Table of calculated surface energy and band gap: films with (100) faces that contain lead

Listed below are 16 films with (100) faces that contain lead together with their surface energy and band gap. Each value comes from a calculation with PBE in VASP 6.6.1.

```
crystal	crystal structure	film	surface energy (J/m²)	band gap (eV)
Si2Ge3Pb(100)	I-4m2	8.2 Å	0.703	0.0
Pb5SeS4(100)	Immm	4.3 Å	0.168	1.6
BaSn2PbO6(100)	I-42m	11.7 Å	0.938	0.9
SnPbTeS(100)	Pmmn	6.5 Å	0.416	0.0
CdPbTe2(100)	Pmn2_1	6.8 Å	0.356	0.0
LiBe2GePb(100)	P4/nmm	3.9 Å	0.453	0.0
Pb3SeS2(100)	Imm2	4.3 Å	0.163	1.7
Pb6SeS5(100)	C2/m	19.2 Å	0.356	0.3
Zr2SiPb(100)	Pmn2_1	4.0 Å	1.155	0.0
PdPb2(100)	I4/mcm	10.5 Å	0.486	0.0
PdSn2Pb2(100)	P2/c	18.1 Å	0.257	0.0
SnPb4Te4Se(100)	Imm2	9.1 Å	0.180	0.7
SnPb4S5(100)	I4/mmm	4.2 Å	0.157	1.6
SnPb4SeS4(100)	I4mm	8.5 Å	0.196	1.2
Sn4PbSe5(100)	I4/mmm	8.6 Å	0.193	0.8
CaPbO2(100)	Pmma	4.9 Å	0.256	2.1
```

At the upper end of the surface energy values is Zr2SiPb(100), with 1.155 J/m². At the lower end is SnPb4S5(100), with 0.157 J/m². The band gap and the surface energy mostly move in opposite directions. A crystal with a larger band gap usually has a lower surface energy. Comparing BaSn2PbO6(100) with PdSn2Pb2(100) shows an exception. The band gap of BaSn2PbO6(100) is larger (0.9 eV against 0.0 eV), while its surface energy is higher (0.938 J/m² against 0.257 J/m²).